For 13 films with (110) faces that contain carbon, the surface energy and mean nearest-neighbour distance given in the table were obtained from PET-OMAD-S calculations performed with UPET.

```
crystal        crystal structure    film  surface energy (J/m²)  mean nearest-neighbour distance (Å)
LaC2(110)                 I4/mmm   8.4 Å                    0.4                               1.7502
Si3Ge2C3(110)               Fmm2   4.7 Å                    1.3                               1.8823
TaVC2(110)                P4/mmm  10.9 Å                    1.4                               2.0804
Zr2CN(110)                P4/mmm   9.3 Å                    1.6                               2.2335
HfTiCN(110)               P4/mmm   8.8 Å                    1.7                               2.1372
HfTaC2(110)               P4/mmm   9.0 Å                    1.8                               2.1969
HfTiNbC3(110)               I4mm   8.9 Å                    1.8                               2.1468
HfTa2C3(110)              I4/mmm   4.5 Å                    1.8                               2.1429
TiC(110)             zinc blende  14.9 Å                    1.9                               2.0049
HfC(110)             zinc blende   7.1 Å                    2.0                               2.1050
TaC(110)             zinc blende  17.0 Å                    2.5                               2.0526
Hf6C5(110)                  C2/m   9.3 Å                    2.6                               2.1733
Nb6C5(110)                  C2/m   9.1 Å                    2.8                               2.0861
```

Of all entries, Nb6C5(110) shows the highest surface energy, 2.8 J/m², and LaC2(110) the lowest, 0.4 J/m². No systematic connection between the surface energy and the mean nearest-neighbour distance is apparent in these data.